**Transverse speed of sound, bulk modulus and band gap for a set of crystals that contain strontium**

The following table gives calculated values of transverse speed of sound, bulk modulus and band gap for 6 crystals that contain strontium. All values were obtained with PBE in VASP.

```json
[
  {"crystal": "Sr3LiNbO6 (R-3c)", "transverse speed of sound (km/s)": 3.13, "bulk modulus (GPa)": 92.68, "band gap (eV)": 3.39},
  {"crystal": "Sr2Li2AsP (Pmm2)", "transverse speed of sound (km/s)": 2.84, "bulk modulus (GPa)": 40.37, "band gap (eV)": 0.67},
  {"crystal": "SrPb3Se4 (Pm-3m)", "transverse speed of sound (km/s)": 1.91, "bulk modulus (GPa)": 45.97, "band gap (eV)": 0.53},
  {"crystal": "Sr4As2O (I4/mmm)", "transverse speed of sound (km/s)": 2.71, "bulk modulus (GPa)": 46.70, "band gap (eV)": 1.19},
  {"crystal": "SrCuN (P6_3/mmc)", "transverse speed of sound (km/s)": 2.63, "bulk modulus (GPa)": 83.15, "band gap (eV)": 0.00},
  {"crystal": "SrAgN (P4_2/mmc)", "transverse speed of sound (km/s)": 2.44, "bulk modulus (GPa)": 68.09, "band gap (eV)": 0.00}
]
```

Crystals with a higher transverse speed of sound tend, on the whole, to have a larger band gap as well. SrCuN departs from this trend. Its transverse speed of sound is higher than that of SrPb3Se4 (2.63 km/s against 1.91 km/s), yet its band gap is smaller (0.00 eV against 0.53 eV).

As a rule, PBE gives band gaps that are smaller than measured.